## Table of distance to the site's neighbours and change in volume per atom for point defects in crystals that contain zirconium

This table records the distance to the site's neighbours and change in volume per atom calculated for 12 point defects in crystals that contain zirconium. UPET was used with PET-OMat-S+D3(BJ) throughout.

| crystal | crystal structure | defect | mean distance to neighbours (Å) | change in volume (%) |
|---|---|---|---|---|
| ZrTi3O8 | C222 | Nb-doped, cell of 36 atoms | 2.00 | 1.4 |
| ZrTiSn2S8 | P3m1 | 4.17% P | 2.46 | -0.5 |
| ZrGeTe | P4/nmm | P-doped, cell of 24 atoms | 3.13 | -2.2 |
| ZrHfSe2S2 | P3m1 | 11.1% In, +2.4% biaxial strain in the (0001) plane | 2.72 | 0.3 |
| ZrO2 | P2_1/c | 12.5% Ta | 2.08 | -0.4 |
| ZrHf2Se6 | P-3m1 | In-doped, cell of 36 atoms | 2.75 | 0.4 |
| ZrHf2Se3S3 | P3m1 | Br-doped, cell of 36 atoms | 2.78 | 0.4 |
| Ba2ZrTiO6 | Fm-3m | V-doped, cell of 40 atoms | 2.02 | -1.1 |
| ZrHf4S10 | C2/m | 10% As | 2.74 | 0.1 |
| ZrTiS4 | P-3m1 | 12.5% P | 2.51 | -1.4 |
| ZrHf4Se10 | P-3m1 | 10% Sb | 3.02 | 0.3 |
| ZrHf3O8 | Pmm2 | In-doped, cell of 24 atoms | 2.13 | 1.9 |

Within this table, no clear connection was found between the change in volume per atom of a crystal and its distance to the site's neighbours. A mean change in volume per atom of 0.6 % was found for the 6 crystals that contain hafnium, compared with -0.7 % for the remaining ones.